For 11 crystals of space group Pm, the lattice parameter a and lattice parameter b listed here come from calculations with MS2, carried out in GPAW.

```
crystal      a (Å)  b (Å)
Ni3RuSi2Ge2  5.513   3.10
CoNi3Si2Ge2  5.197   3.35
Ni3PdSi2Ge2  5.386   3.39
Ni3IrSi2Ge2  5.303   3.39
Ni3PtSi4     5.218   3.42
Ni2Ir2Si3Ge  5.218   3.47
Ni2Pt2Si3Ge  5.351   3.51
TaNb2PdSi4   5.340   3.59
TiNb2PdSi4   5.169   3.60
Ga3In3As5N   7.008   4.03
Al2GaInAs3P  5.718   4.04
```

TiNb2PdSi4 has the smallest lattice parameter a in the table (5.169 Å), and Ga3In3As5N the largest (7.008 Å). No consistent relation between the lattice parameter b and the lattice parameter a emerges from these values. A mean lattice parameter a of 5.312 Å for the 7 crystals that contain nickel stands against 5.809 Å for all the others.